# Calculated minimum direct gaps for a set of crystals of three elements

This screening covered 11 crystals of three elements. Their minimum direct gaps were computed with LDA in SIESTA and are collected in the table. Before these calculations, all structures were relaxed with a different method, PBEsol. The mean atomic mass column needs no calculation, since it is fixed by the formula of each crystal.

| crystal | mean atomic mass (u) | minimum direct gap (eV) |
|---|---|---|
| CoSbS (P2_13) | 70.92 | 0.71 |
| ScAlN2 (R-3m) | 24.99 | 2.46 |
| Si4GeC5 (P3m1) | 24.50 | 2.99 |
| ZrSiO4 (I4_1/a) | 30.55 | 4.21 |
| MgTa2O6 (P4_2/mnm) | 53.58 | 2.79 |
| TiSiC2 (R3m) | 24.99 | 1.32 |
| TiGeO4 (I4_1/a) | 30.75 | 2.62 |
| Si3Ge2Sn (Imm2) | 58.04 | 0.28 |
| CaCrO4 (I4_1/amd) | 26.01 | 2.23 |
| B3P2N (Imm2) | 18.06 | 0.99 |
| LiNbO3 (R3c) | 29.57 | 3.39 |

No clear relation between minimum direct gap and mean atomic mass shows up in this table. Among the crystals that contain oxygen, 5 in number, the mean minimum direct gap is 3.05 eV, against 1.46 eV among the others.